Each row of the table below is one of 10 crystals that contain bismuth. The columns give the formation energy and maximum atomic spin moment, which we calculated with PBE+D3(BJ) in GPAW 26.7.0.

| crystal | structure | formation energy (eV/atom) | max. spin moment of an atom (μB) |
|---|---|---|---|
| VBiSe4 | P3m1 | -0.2848 | 1.29 |
| VBiSe4 | P2/m | -0.3760 | 0.65 |
| VBi2SbI2 | P-6m2 | 0.0935 | 1.93 |
| VBiTe4 | Pmn2_1 | -0.1423 | 1.24 |
| VBiTe2Se2 | P2/m | -0.2664 | 1.11 |
| RuBiO3 | R-3 | -0.8860 | 0.83 |
| VBiBr2N2 | Amm2 | 0.5322 | 1.74 |
| VBiSe4 | Cm | -0.3063 | 0.32 |
| VBiSe2S2 | P3m1 | -0.3089 | 0.84 |
| VBiAs2Cl2 | P-6m2 | -0.1714 | 0.75 |

As a rule, a larger maximum atomic spin moment went along with a higher formation energy in this table. The rule was a tendency, and it had exceptions. The trend breaks for RuBiO3 and VBiSe4 (Cm). Although the maximum atomic spin moment of RuBiO3 is larger (0.83 μB, compared with 0.32 μB for VBiSe4 (Cm)), the formation energy of RuBiO3 is lower (-0.8860 eV/atom, compared with -0.3063 eV/atom).

The tendency did not hold for VBiSe4 (P3m1) and VBiAs2Cl2 either. Although VBiSe4 (P3m1) had a larger maximum atomic spin moment (1.29 μB, compared with 0.75 μB for VBiAs2Cl2), its formation energy (-0.2848 eV/atom) was lower than that of VBiAs2Cl2 (-0.1714 eV/atom). We compared RuBiO3 and VBiSe2S2, which had nearly the same maximum atomic spin moment: 0.83 μB and 0.84 μB. Their formation energy came out clearly different, at -0.8860 eV/atom and -0.3089 eV/atom.

These results did not show whether each of the crystals can be made in practice, and some of them exist only on paper.